Calculated defect formation energy and maximum gap near the Fermi level of aluminium vacancies

Using PBE in VASP 6.6.1, I worked out the defect formation energy and maximum gap near the Fermi level for 11 aluminium vacancies, and these calculated values make up the table below.

| crystal | crystal structure | defect | defect formation energy (eV) | max. gap near the Fermi level (eV) |
|---|---|---|---|---|
| AlSb | zinc blende | Al vacancy, cell of 31 atoms | 2.378 | 0.9 |
| Al2AsP | P3m1 | Al vacancy (next to 3 As and 1 P), cell of 35 atoms | 3.945 | 1.5 |
| GaAl3As4 | Pm | Al vacancy (site 3 of 6), cell of 31 atoms | 3.661 | 0.8 |
| ZnAl2O4 | spinel | Al vacancy, cell of 27 atoms | 11.301 | 3.3 |
| Al6GaAs6P | Imm2 | Al vacancy (site 3 of 6), cell of 27 atoms | 3.788 | 0.9 |
| Zn2Al3InO8 | Cm | Al vacancy (site 2 of 3), cell of 27 atoms | 10.844 | 2.2 |
| Be2Al3GaO8 | Pm | Al vacancy (site 1 of 3), cell of 41 atoms | 11.936 | 3.1 |
| MgAlInO4 | R3m | Al vacancy, cell of 27 atoms | 11.197 | 2.2 |
| Al2Ga3InN6 | Cm | Al vacancy (site 1 of 2), cell of 35 atoms | 8.974 | 1.0 |
| AlN | P6_3/mmc | Al vacancy, cell of 47 atoms | 7.888 | 3.4 |
| Ca4Al6SO12 | I-43m | Al vacancy, cell of 45 atoms | 12.617 | 3.4 |

Although the defect formation energy of the Al vacancy in ZnAl2O4 (11.301 eV) is very close to that of the Al vacancy in MgAlInO4 (11.197 eV), the maximum gap near the Fermi level is quite different: 3.3 eV against 2.2 eV. The data suggest that the maximum gap near the Fermi level tends to increase with the defect formation energy, even if not every crystal follows this. One exception concerns the Al vacancy in MgAlInO4 and the Al vacancy in AlN. The defect formation energy is higher for the Al vacancy in MgAlInO4 (11.197 eV) than for the Al vacancy in AlN (7.888 eV), while the maximum gap near the Fermi level of the Al vacancy in MgAlInO4, at 2.2 eV, is smaller than that of the Al vacancy in AlN, at 3.4 eV. For the 5 crystals that contain oxygen, the average maximum gap near the Fermi level comes to 2.8 eV, against 1.4 eV for the remaining crystals. All defects considered here are neutral, and the energies refer to exchanging atoms with the pure elements.